Listed here are 10 crystals that contain tin with their effective electron mass and static permittivity, calculated with r2SCAN in the unnamed code.

| crystal | electron mass (mₑ) | static relative permittivity |
|---|---|---|
| HfSnO4 (Pmma) | 0.8 | 6.35 |
| Si2GeSnO8 (P1) | 0.6 | 4.97 |
| Ge3SnSe2S6 (P1) | 0.5 | 8.49 |
| Ge3SnSe8 (C2) | 0.4 | 9.41 |
| Si7SnC8 (Pm) | 0.3 | 10.42 |
| MgSnO3 (R-3) | 0.3 | 9.95 |
| NaSnP (P6_3mc) | 0.3 | 13.58 |
| SiGeSnN4 (Pm) | 0.3 | 10.27 |
| Mg2SiSnN4 (I-4) | 0.3 | 8.91 |
| Mg2GeSnAs2P2 (C2) | 0.1 | 11.41 |

- Crystals with a higher static permittivity mostly have a smaller effective electron mass.
- HfSnO4 and Si2GeSnO8 go against this tendency. The static permittivity of HfSnO4 is higher (6.35 against 4.97), yet its effective electron mass is larger (0.8 mₑ against 0.6 mₑ).
- The effective electron mass is largest for HfSnO4 and smallest for Mg2GeSnAs2P2.
- Crystals that contain oxygen (3 of them) have a mean effective electron mass of 0.6 mₑ, compared with 0.3 mₑ for the others.

The calculations say nothing about whether each of these crystals can be made. Some are known only on paper.